### Crystals of space group R3m, calculated density and volume per atom

Below are density and volume per atom of 12 crystals of space group R3m. All values were calculated with PBE in VASP 6.6.1.

```
crystal,density (g/cm³),volume per atom (Å³)
RbTlS,4.8,37.20
GeSn3Se,4.9,34.27
GeSb2Te4,6.1,32.29
TiBrF3,2.3,27.23
Si3Sn,3.5,23.96
Be2Te,4.8,16.77
Be2Hg,8.6,14.11
Li4Ge2B,3.3,13.39
SiN,2.8,12.30
RuN,8.8,10.84
MgZrH4,3.5,9.56
B3N,2.8,6.83
```

Volume per atom spans from 6.83 Å³ for B3N to 37.20 Å³ for RbTlS. Here volume per atom says little about density. For mass in u and volume per atom in Å³, density in g/cm³ is 1.6605 times the mean atomic mass divided by the volume per atom. For the 3 crystals that contain nitrogen, mean volume per atom is 9.99 Å³. For all others it is 23.20 Å³.